**Computed mean nearest-neighbour distance, shear modulus and bulk modulus, crystals of space group Cc**

For 13 crystals of space group Cc, the table shows mean nearest-neighbour distance, shear modulus and bulk modulus. These are results of PET-OMat-S calculations run in UPET. The mean atomic mass comes from the formula, not from the calculations.

| crystal | mean nearest-neighbour distance (Å) | shear modulus (GPa) | bulk modulus (GPa) | mean atomic mass (u) |
|---|---|---|---|---|
| Fe2NiC | 1.8917 | 72.54 | 200.34 | 45.60 |
| InAuSn3 | 2.9079 | 11.23 | 49.62 | 133.58 |
| TiMoN2 | 2.1319 | 156.88 | 268.80 | 42.96 |
| NbVO5 | 1.8063 | 54.48 | 99.79 | 31.98 |
| AlAgTeSe | 2.5520 | 16.64 | 46.22 | 85.36 |
| Ni3IrSi4 | 2.3149 | 69.10 | 176.07 | 60.08 |
| Al3Sb2As | 2.5608 | 31.71 | 53.51 | 66.56 |
| Hf3TiN2 | 2.1763 | 110.38 | 187.28 | 101.89 |
| Ni2BC | 1.7686 | 45.38 | 131.39 | 35.05 |
| CdAg2SnTe3S | 2.6500 | 12.70 | 37.50 | 107.71 |
| Li2VO3 | 1.9379 | 79.45 | 105.44 | 18.80 |
| AlInBSb3 | 2.4710 | 29.42 | 53.47 | 86.32 |
| FeNi2C | 1.8825 | 70.32 | 198.62 | 46.31 |

On the whole, the shear modulus is higher where the bulk modulus is higher. Not every pair follows the tendency. Fe2NiC has a higher bulk modulus than Hf3TiN2 (200.34 GPa and 187.28 GPa), but its shear modulus is lower (72.54 GPa and 110.38 GPa).

The 3 crystals that contain aluminium have a mean bulk modulus of 51.07 GPa. The others average 145.49 GPa. The bulk modulus ranges from 37.50 GPa for CdAg2SnTe3S to 268.80 GPa for TiMoN2.